**Table of change in volume per atom, distance to the site's neighbours and substitution energy for silicon-doped crystals**

This update covers 16 silicon-doped crystals, with the change in volume per atom, distance to the site's neighbours and substitution energy of each calculated with PBE+D3(BJ) in VASP.

| crystal | crystal structure | defect | change in volume (%) | mean distance to neighbours (Å) | substitution energy (eV) |
|---|---|---|---|---|---|
| BiSbTe3 | R3m | Si-doped, cell of 35 atoms | −1.34 | 3.02 | 1.088 |
| B3PN2 | R32 | Si-doped, cell of 36 atoms | 4.45 | 2.10 | 2.747 |
| Pd3P2S8 | P-3m1 | Si-doped, cell of 26 atoms | −2.17 | 2.14 | −0.074 |
| GaInSe2 | P-6m2 | Si-doped, cell of 32 atoms | 0.04 | 2.40 | 1.556 |
| Sb2TeSeS | R3m | Si-doped, cell of 35 atoms | −0.30 | 2.20 | 0.266 |
| Ga3InS4 | P3m1 | Si-doped, cell of 32 atoms | −0.70 | 2.27 | 1.633 |
| InSe | P-6m2 | Si-doped, cell of 32 atoms | −0.98 | 2.44 | 1.497 |
| Al2GaB3P3N3 | P-62m | Si-doped, cell of 36 atoms | −3.69 | 1.70 | −0.180 |
| Ga4Te2SeS | P3m1 | Si-doped, cell of 32 atoms | −0.40 | 2.54 | 1.236 |
| GaInS2 | R3m | Si-doped, cell of 28 atoms | −0.08 | 2.31 | 1.761 |
| BiSbBr6 | R3 | Si-doped, cell of 32 atoms | −2.46 | 2.58 | 1.490 |
| Se | P3_121 | Si-doped, cell of 27 atoms | −3.37 | 2.42 | 0.393 |
| SbPO4 | P2_1/m | Si-doped, cell of 24 atoms | −1.37 | 1.65 | 0.704 |
| As4P | Cm | Si-doped, cell of 30 atoms | −1.30 | 2.46 | 0.193 |
| GaTe | P6_3/mmc | Si-doped, cell of 32 atoms | −0.53 | 2.59 | 1.421 |
| Al4TeSe2S | P3m1 | Si-doped, +0.75% biaxial strain in the (0001) plane, cell of 32 atoms | −0.62 | 2.43 | 1.757 |

Where the change in volume per atom is larger, the substitution energy is usually higher too. Si-doped Sb2TeSeS and Si-doped BiSbBr6 go against this. The change in volume per atom of Si-doped Sb2TeSeS is larger (−0.30 % versus −2.46 %), but its substitution energy, 0.266 eV, is lower than the 1.490 eV of Si-doped BiSbBr6. Si-doped Ga3InS4 and Si-doped Ga4Te2SeS break the tendency too, since Si-doped Ga4Te2SeS reaches the larger change in volume per atom (−0.40 % against −0.70 %) but ends up with the lower substitution energy (1.236 eV against 1.633 eV).